**Calculated distance to the site's neighbours, change in volume per atom and density of states near the Fermi level for point defects in crystals that contain nitrogen**

The table below lists the distance to the site's neighbours, change in volume per atom and density of states near the Fermi level of 9 point defects in crystals that contain nitrogen, all calculated with PBE in Quantum ESPRESSO 7.5.

```
crystal    crystal structure                                              defect  mean distance to neighbours (Å)  change in volume (%)  DOS within 0.4 eV of the Fermi level (states/eV per atom)
Hf3CN2                 P-3m1  8.33% Zr, +0.8% biaxial strain in the (0001) plane                             2.31                 0.133                                                        0.3
AlIn3P2N2               Cmm2                                            8.33% Hg                             2.47                -0.011                                                        0.1
NbN                NiAs type                                               25% P                             2.53                11.601                                                        0.4
HfTiBN                   R3m                                            14.3% Se                             2.53                 4.020                                                        0.3
WMoN2                   Pmm2                                               25% S                             2.36                10.604                                                        0.5
Ba3N                P6_3/mcm                                            16.7% Ca                             2.40                -6.005                                                        0.9
Hf3Ti2N5                Immm                                               20% C                             2.20                 1.321                                                        0.3
Hf3TiN4                Pm-3m                           O-doped, cell of 32 atoms                             2.36                 0.357                                                        0.4
TiN                   I4/mmm     25% C, −0.75% biaxial strain in the (001) plane                             2.09                 0.998                                                        0.3
```

If you sort by change in volume per atom, NbN with 25% P comes out on top with 11.601 % and Ba3N with 16.7% Ca at the bottom with -6.005 %. If you compare the distance to the site's neighbours column with the change in volume per atom column, there is no clear pattern between them in this set.